This entry records density of states near the Fermi level, formation energy and Fermi velocity of 18 crystals that contain zinc. The values were calculated with PBEsol, using VASP.

| crystal | structure | DOS within 0.2 eV of the Fermi level (states/eV per atom) | formation energy (eV/atom) | mean Fermi velocity (×10⁵ m/s) |
|---|---|---|---|---|
| Sc2ZnSi | P4/mmm | 0.682 | -0.5048 | 2.93 |
| ZnCuSe2 | R3m | 0.477 | -0.3590 | 4.59 |
| ZnAg2Ge | F-43m | 0.389 | 0.1462 | 8.24 |
| ZnGaNi2 | P4/mmm | 0.527 | -0.3605 | 5.30 |
| ZnPtAs2 | R3m | 0.493 | 0.0182 | 6.09 |
| ZnFeNiPb | P4mm | 0.850 | 0.2777 | 2.37 |
| ZnCuPt2 | Heusler | 0.172 | -0.3581 | 9.71 |
| MgZnCd2 | Heusler | 0.317 | 0.0240 | 14.19 |
| Zn3Au | R-3m | 0.276 | -0.0452 | 10.15 |
| ZnInCdPt | P4mm | 0.247 | -0.1910 | 10.21 |
| ZnHgTeS | P4/mmm | 0.328 | -0.0649 | 8.22 |
| LiZn2Ir | Heusler | 0.277 | -0.3161 | 9.02 |
| ScZn2Ge | P4/mmm | 0.276 | -0.4617 | 8.57 |
| ZnAl | Fd-3m | 0.351 | 0.1451 | 13.38 |
| ZnCoSO | P3m1 | 0.651 | -0.5514 | 1.43 |
| Li3Zn | I4/mmm | 0.390 | -0.0781 | 8.22 |
| ZnCuTeS | R3m | 0.547 | -0.2553 | 4.47 |
| Zn2AsI | R-3m | 0.252 | -0.1676 | 6.71 |

In most pairs of crystals, the one with the higher Fermi velocity had the lower density of states near the Fermi level. ZnAl and Zn2AsI did not fit the tendency. ZnAl had the higher Fermi velocity, 13.38 ×10⁵ m/s against 6.71 ×10⁵ m/s, and still the higher density of states near the Fermi level, 0.351 states/eV per atom against 0.252 states/eV per atom. Another exception was found for MgZnCd2 and ZnCuPt2. The Fermi velocity of MgZnCd2 was higher (14.19 ×10⁵ m/s against 9.71 ×10⁵ m/s for ZnCuPt2), but its density of states near the Fermi level of 0.317 states/eV per atom was higher than the 0.172 states/eV per atom of ZnCuPt2. At the top of the range in density of states near the Fermi level stood ZnFeNiPb with 0.850 states/eV per atom, and at the bottom ZnCuPt2 with 0.172 states/eV per atom.